# Table of density of states near the Fermi level and work function for films that contain titanium

Below are density of states near the Fermi level and work function for 10 films that contain titanium. All numbers come from LDA calculations run in GPAW. Relaxation of the structures was done separately, with PBEsol, before the runs listed here.

| crystal | crystal structure | film | DOS within 0.2 eV of the Fermi level (states/eV per atom) | work function (eV) |
|---|---|---|---|---|
| TiNbN2(001) | I4_1/amd | 10.7 Å | 0.495 | 3.5 |
| Ti3MoCN(010) | Imm2 | 4.2 Å | 0.819 | 3.8 |
| Ti2C(110) | Fd-3m | 4.3 Å | 0.613 | 4.0 |
| Ti2SiGe(100) | – | 7 Å, Ti at the surface | 0.730 | 4.2 |
| ZrTiSi2Ge2(100) | C2 | 6.6 Å | 0.573 | 4.3 |
| TiNbSiGe(100) | – | 7 Å, Nb at the surface | 0.737 | 4.4 |
| TiAl4Co(010) | – | 10 Å, Al at the surface | 0.680 | 4.4 |
| TiH2(101) | I4/mmm | 12.6 Å | 0.520 | 4.5 |
| TiPdSi2(100) | Pmn2_1 | 3.9 Å | 0.685 | 4.7 |
| TiSi2(010) | Fddd | 10.2 Å | 0.534 | 4.8 |

The density of states near the Fermi level ranges from 0.495 states/eV per atom for TiNbN2(001) to 0.819 states/eV per atom for Ti3MoCN(010). Plotted against each other, work function and density of states near the Fermi level show no clear pattern for these crystals.